**Point defects in crystals that contain phosphorus and their distance to the site's neighbours and maximum gap near the Fermi level**

Calculations with PBE, carried out in GPAW, yielded the distance to the site's neighbours and maximum gap near the Fermi level of the 15 point defects in crystals that contain phosphorus shown in the table.

| crystal | crystal structure | defect | mean distance to neighbours (Å) | max. gap near the Fermi level (eV) |
|---|---|---|---|---|
| SiP | – | As-doped, sheet, cell of 36 atoms | 2.39 | 1.85 |
| Y3BePS4 | P-43m | Se-doped, cell of 36 atoms | 3.03 | 1.76 |
| Al2AsP | P3m1 | Te-doped, cell of 36 atoms | 2.69 | 1.70 |
| AlP | zinc blende | Se-doped, cell of 54 atoms | 2.54 | 1.64 |
| SiGeP2 | – | 8.33% Se, sheet | 2.48 | 1.39 |
| Al8As5P3 | Cm | C-doped, cell of 32 atoms | 2.03 | 1.20 |
| Al5As4P | Imm2 | Sn-doped, cell of 30 atoms | 2.63 | 0.85 |
| Li3PSe4 | I-42m | Pb-doped, cell of 32 atoms | 2.93 | 0.81 |
| Ge2PBr | – | 25% Te, sheet | 2.67 | 0.56 |
| BP | Imm2 | Sn-doped, −1.2% biaxial strain in the (110) plane, cell of 32 atoms | 2.17 | 0.47 |
| Ga2AsP | R3m | Sn-doped, cell of 32 atoms | 2.63 | 0.47 |
| AlIn2As2P | Cm | 16.7% Si | 2.54 | 0.43 |
| InP | zinc blende | S-doped, cell of 32 atoms | 2.67 | 0.36 |
| Ga2In2AsP3 | Pm | 25% Cd | 2.56 | 0.30 |
| MnP4 | P-1 | 16.7% Fe | 2.27 | 0.26 |

Values of maximum gap near the Fermi level extend from 0.26 eV, calculated for MnP4 with 16.7% Fe, up to 1.85 eV, calculated for As-doped SiP. Within this set, the maximum gap near the Fermi level gives no clear indication of the distance to the site's neighbours. Averaged over the 3 crystals that contain indium, the maximum gap near the Fermi level is 0.36 eV, compared with 1.08 eV for the rest of the table.